# Crystals of space group I4/mmm: mean nearest-neighbour distance, maximum zone-centre phonon frequency without LO shift and minimum optical phonon frequency

For 9 crystals of space group I4/mmm, the mean nearest-neighbour distance, maximum zone-centre phonon frequency without LO shift and minimum optical phonon frequency were calculated with LDA in the unnamed code. The results are listed in the table below.

| crystal | mean nearest-neighbour distance (Å) | max. phonon at Γ, no LO shift (cm⁻¹) | min. optical phonon at Γ (cm⁻¹) |
|---|---|---|---|
| Zr2Ag | 2.955 | 204.43 | 122.30 |
| InNi4Sn2Sb | 2.554 | 213.25 | -127.78 |
| LaPd2As2 | 2.648 | 244.51 | 35.20 |
| Ti2Ag | 2.777 | 301.45 | 132.75 |
| Sb2SeO2 | 2.411 | 428.91 | -53.75 |
| Bi2SeO2 | 2.483 | 441.69 | 61.19 |
| As2SeO2 | 2.262 | 461.08 | -192.90 |
| P2SeO2 | 2.162 | 493.21 | -400.03 |
| SrCaTi4Sn2O12 | 2.060 | 853.96 | -159.95 |

There is a general tendency for the mean nearest-neighbour distance to be smaller where the maximum zone-centre phonon frequency without LO shift is higher. Compare Ti2Ag (maximum zone-centre phonon frequency without LO shift 301.45 cm⁻¹, mean nearest-neighbour distance 2.777 Å) with InNi4Sn2Sb (maximum zone-centre phonon frequency without LO shift 213.25 cm⁻¹, mean nearest-neighbour distance 2.554 Å). The maximum zone-centre phonon frequency without LO shift is higher for Ti2Ag, but the mean nearest-neighbour distance is larger, contrary to the tendency. The mean nearest-neighbour distance increases at each step of the series P2SeO2 2.162 Å, As2SeO2 2.262 Å, Sb2SeO2 2.411 Å, Bi2SeO2 2.483 Å, in which only one element changes, moving down a group of the periodic table.

Where a phonon frequency in the table is negative, it is to be read as imaginary, and the structure is then not stable in this form.